Calculated values of effective hole mass, minimum direct gap and effective electron mass for crystals that contain selenium

Calculations with r2SCAN in GPAW were made for 6 crystals that contain selenium, and the effective hole mass, minimum direct gap and effective electron mass obtained from them are listed below. The atomic positions and cells had been relaxed with PBE before the present calculations were made.

\begin{tabular}{lrrr}
\hline
crystal & hole mass (mₑ) & minimum direct gap (eV) & electron mass (mₑ) \\
\hline
Mg3Se2S (P3m1) & 0.655 & 3.264 & 0.238 \\
Ge4Se5S3 (C2) & 1.665 & 2.246 & 1.162 \\
In2SeS (Pmn2\_1) & 0.679 & 1.795 & 0.358 \\
ZnSnSeS (P3m1) & 0.576 & 1.436 & 0.427 \\
Ge6SnTe6Se (Cm) & 0.178 & 0.517 & 0.268 \\
GaCuSe2 (I-42d) & 0.150 & 0.317 & 0.056 \\
\hline
\end{tabular}

The values of the effective electron mass spanned the range between GaCuSe2, with 0.056 mₑ, and Ge4Se5S3, with 1.162 mₑ. In most cases, a crystal with a larger effective electron mass than another also had a larger effective hole mass. An exception was found in ZnSnSeS and Mg3Se2S. Although the effective electron mass was larger for ZnSnSeS (0.427 mₑ) than for Mg3Se2S (0.238 mₑ), the effective hole mass of ZnSnSeS was smaller: 0.576 mₑ against 0.655 mₑ.